The table below lists change in volume per atom, maximum atomic spin moment and distance to the site's neighbours for 6 point defects in crystals that contain indium, all calculated with PBEsol in VASP.

\begin{tabular}{lrrrrr}
\hline
crystal & crystal structure & defect & change in volume (\%) & max. spin moment of an atom (μB) & mean distance to neighbours (Å) \\
\hline
InBO3 & R-3c & 4.17\% N & 0.528 & 0.5 & 1.450 \\
InN & wurtzite & Co-doped, cell of 36 atoms & -1.785 & 2.6 & 1.953 \\
Al3InO6 & Cm & 8.33\% N & 1.153 & 0.4 & 2.054 \\
CuInS2 & I-42d & Co-doped, cell of 32 atoms & -0.137 & 1.6 & 2.208 \\
AlGaIn2O6 & P-6m2 & Cd-doped, cell of 30 atoms & 0.618 & 0.1 & 2.266 \\
Al2In2Sb3As & Pmm2 & 12.5\% Ti & -0.703 & 0.8 & 2.690 \\
\hline
\end{tabular}

In this set the change in volume per atom is largest for Al3InO6 with 8.33% N (1.153 %) and smallest for Co-doped InN (-1.785 %). A larger change in volume per atom goes, on the whole, with a smaller maximum atomic spin moment. Al3InO6 with 8.33% N runs against this tendency: its change in volume per atom of 1.153 % is larger than that of Cd-doped AlGaIn2O6 (0.618 %), yet its maximum atomic spin moment, 0.4 μB, is larger than the 0.1 μB of Cd-doped AlGaIn2O6. Among the 3 crystals that contain oxygen, the change in volume per atom averages 0.766 %. The remaining crystals average -0.875 %.